**Effective hole mass, effective electron mass, electron affinity and minimum direct gap for a set of single layers**

So far, 16 single layers have been calculated with r2SCAN+D3(BJ) in the unnamed code, and their effective hole mass, effective electron mass, electron affinity and minimum direct gap are listed in the table.

| crystal | hole mass (mₑ) | electron mass (mₑ) | electron affinity (eV) | minimum direct gap (eV) |
|---|---|---|---|---|
| Cu2SO4 | 2.13 | 0.9 | 3.01 | 2.71 |
| InSbS | 1.05 | 0.3 | 3.39 | 2.18 |
| Ga2SnI6 | 1.84 | 0.6 | 3.56 | 2.80 |
| ZnGa2S4 | 0.60 | 0.2 | 3.71 | 1.88 |
| SiBiTe3 | 0.82 | 0.1 | 3.76 | 2.02 |
| Al2Se5 | 1.65 | 0.3 | 3.88 | 1.92 |
| As2Te2S | 0.38 | 0.1 | 3.88 | 1.18 |
| LuBiS2O | 0.09 | 0.1 | 3.90 | 0.99 |
| In2Se3 | 0.45 | 0.2 | 4.00 | 1.76 |
| GeBiTe3 | 0.67 | 0.1 | 4.09 | 1.73 |
| GaTeCl | 0.30 | 0.3 | 4.11 | 2.90 |
| TiGeTe6 | 0.14 | 0.2 | 4.35 | 0.61 |
| YSiTe3 | 0.26 | 0.4 | 4.64 | 1.45 |
| ZrHf2Te2S4 | 0.25 | 0.4 | 5.03 | 1.44 |
| Zr2HfSe6 | 0.20 | 0.4 | 5.07 | 1.53 |
| ZrHf2TiS8 | 0.25 | 0.6 | 5.61 | 0.96 |

In general, the electron affinity is smaller where the effective hole mass is larger, with some exceptions. Against this trend, YSiTe3 has a larger effective hole mass than LuBiS2O (0.26 mₑ and 0.09 mₑ), but its electron affinity of 4.64 eV is larger than the 3.90 eV of LuBiS2O. The largest electron affinity in the table belongs to ZrHf2TiS8, at 5.61 eV, and the smallest to Cu2SO4, at 3.01 eV.